The table below lists the mean nearest-neighbour distances of 19 crystals of space group Pm, as calculated with PBE in VASP 6.6.1. The mean atomic mass listed in the table is obtained from the formula and not from the calculations.

\begin{tabular}{lrr}
\hline
crystal & mean nearest-neighbour distance (Å) & mean atomic mass (u) \\
\hline
Pt5IrSiGe2 & 2.449 & 149.00 \\
Ge3Sn2Pb3 & 2.769 & 134.61 \\
YNbZnPt & 2.699 & 110.57 \\
NiPtSiGe & 2.382 & 88.62 \\
Al3InSb4 & 2.713 & 85.35 \\
Cd3Sn2PbS6 & 2.739 & 81.18 \\
TiNiWMoGe8 & 2.574 & 80.62 \\
Co2Pd4SiGe2 & 2.397 & 79.65 \\
Ti2PtIrSi4 & 2.410 & 74.42 \\
GaIn3As2N2 & 2.252 & 74.01 \\
TaNb4C2N3 & 2.239 & 61.86 \\
Si11Sn5 & 2.453 & 56.41 \\
Al5GaAs5P & 2.450 & 50.85 \\
BaZrAl4Si3Ge & 2.586 & 49.34 \\
Mg2GeSnO4 & 2.011 & 37.99 \\
TiSiSn2O8 & 1.930 & 36.78 \\
CrInH2O4 & 1.414 & 29.10 \\
Si5GeP4N4 & 1.904 & 28.07 \\
Si3P2N2 & 1.945 & 24.89 \\
\hline
\end{tabular}

The largest mean nearest-neighbour distance in the table belongs to Ge3Sn2Pb3 (2.769 Å). The smallest belongs to CrInH2O4 (1.414 Å). The data indicate that mean nearest-neighbour distance and mean atomic mass tend to increase together. A larger mean nearest-neighbour distance is mostly accompanied by a higher mean atomic mass. The tendency is not followed by BaZrAl4Si3Ge and NiPtSiGe. Here BaZrAl4Si3Ge has the larger mean nearest-neighbour distance, 2.586 Å compared with 2.382 Å, while its mean atomic mass of 49.34 u is lower than the value of 88.62 u for NiPtSiGe. Pt5IrSiGe2 and Si11Sn5 have almost equal mean nearest-neighbour distances, 2.449 Å and 2.453 Å. Their mean atomic masses, however, are clearly different: 149.00 u and 56.41 u. Not every crystal considered here is necessarily one that can be made. Calculations of this kind do not decide that, and some of the crystals exist only on paper.